Calculated densities of states near the Fermi level for crystals of space group P3m1 that contain tin

The table gives densities of states near the Fermi level of 11 crystals of space group P3m1 that contain tin. These are calculated values, obtained with LDA in GPAW. Before these calculations, the structures were relaxed with PBE. Note on the mass column: it is taken from the formula and was not calculated.

| crystal | mean atomic mass (u) | DOS within 0.2 eV of the Fermi level (states/eV per atom) |
|---|---|---|
| ZnInNiSn | 89.40 | 0.47 |
| CoCu2AuSn4 | 107.23 | 0.45 |
| NiCu2AuSn4 | 107.20 | 0.35 |
| SnPbBi2 | 185.97 | 0.30 |
| Hf3GeSnC3 | 95.36 | 0.29 |
| GeSn2C | 80.52 | 0.25 |
| Si5Sn3 | 62.07 | 0.23 |
| Si3GeSn2C4 | 44.23 | 0.11 |
| Si3Ge4Sn | 61.69 | 0.10 |
| Ge5Sn | 80.31 | 0.08 |
| SnGeSiC | 57.86 | 0.08 |

- The mean atomic mass of GeSn2C is 80.52 u, close to the 80.31 u of Ge5Sn. The density of states near the Fermi level is not close: 0.25 states/eV per atom for GeSn2C, 0.08 states/eV per atom for Ge5Sn.
- Crystals with a higher mean atomic mass mostly have a higher density of states near the Fermi level as well.
- Compare SnPbBi2 and ZnInNiSn. Mean atomic mass: 185.97 u and 89.40 u. Density of states near the Fermi level: 0.30 states/eV per atom and 0.47 states/eV per atom. So SnPbBi2 has the higher mean atomic mass but the lower density of states near the Fermi level.
- The same kind of exception occurs for Ge5Sn and Si3GeSn2C4. Ge5Sn has the higher mean atomic mass, 80.31 u compared with 44.23 u. Its density of states near the Fermi level, however, is lower, 0.08 states/eV per atom compared with 0.11 states/eV per atom.